## Calculated basal-plane product of resistivity and mean free path and basal-plane Drude plasma energy across elemental crystals

The table below lists basal-plane product of resistivity and mean free path and basal-plane Drude plasma energy for 8 elemental crystals, all calculated with PW91 in VASP 6.6.1.

\begin{tabular}{lrr}
\hline
crystal & basal-plane product of resistivity and mean free path (×10⁻¹⁶ Ω m²) & basal-plane Drude plasma energy (eV) \\
\hline
Si (I4\_1/amd) & 6.39 & 10.3 \\
Sn (I4\_1/amd) & 7.94 & 9.2 \\
Mg (hcp) & 9.87 & 7.5 \\
Li (hcp) & 9.90 & 6.4 \\
Ti (hcp) & 12.66 & 3.8 \\
Sc (hcp) & 13.91 & 3.1 \\
Hf (hcp) & 15.22 & 4.1 \\
Zr (hcp) & 15.92 & 3.8 \\
\hline
\end{tabular}

For most of these crystals, a larger basal-plane product of resistivity and mean free path goes along with a lower basal-plane Drude plasma energy. The tendency does not hold for Hf compared with Ti. Although the basal-plane product of resistivity and mean free path of Hf is larger, at 15.22 ×10⁻¹⁶ Ω m² against 12.66 ×10⁻¹⁶ Ω m², its basal-plane Drude plasma energy of 4.1 eV is higher than the 3.8 eV of Ti. At one end of the basal-plane Drude plasma energy range we find Si with 10.3 eV, and at the other end Sc with 3.1 eV.